All entries in the table below, the density and band gap of 7 crystals of space group P6_3mc, are results of calculations with r2SCAN+rVV10 performed in the unnamed code.

```
crystal  density (g/cm³)  band gap (eV)
CdBr2                5.2            3.5
NaH                  1.2            4.1
CdF2                 6.4            3.5
SnO2                 6.5            2.4
HfO2                 9.1            4.8
MgS                  2.1            4.1
CdS                  4.8            1.6
```

Of the crystals in the table, HfO2 has the highest density, at 9.1 g/cm³, and NaH the lowest, at 1.2 g/cm³. The band gap does not follow the density in any recognisable way across this set.